Calculations with PBE in VASP 6.6.1 gave the minimum optical phonon frequency and density of states near the Fermi level of the 8 crystals of space group Cmmm that contain silver shown below.

\begin{tabular}{lrr}
\hline
crystal & min. optical phonon at Γ (cm⁻¹) & DOS within 0.2 eV of the Fermi level (states/eV per atom) \\
\hline
Ag3Pd & 73 & 0.318 \\
MgAg3 & 44 & 0.281 \\
TaAg & -32 & 0.686 \\
CoAg & -59 & 1.056 \\
AgMo3 & 23 & 0.691 \\
AgW & -56 & 0.692 \\
Ag3Au & 62 & 0.269 \\
AgRe & -40 & 0.808 \\
\hline
\end{tabular}

- The minimum optical phonon frequency and the density of states near the Fermi level broadly move in opposite directions across the table.
- Ag3Pd and MgAg3 depart from this. Ag3Pd has the higher minimum optical phonon frequency (73 cm⁻¹ against 44 cm⁻¹), yet its density of states near the Fermi level is higher (0.318 states/eV per atom against 0.281 states/eV per atom).
- Of all entries, Ag3Pd has the highest minimum optical phonon frequency, at 73 cm⁻¹. CoAg has the lowest, at -59 cm⁻¹.

In the table below, a negative frequency stands for an imaginary one. Any such mode shows that the structure, as given, is not stable.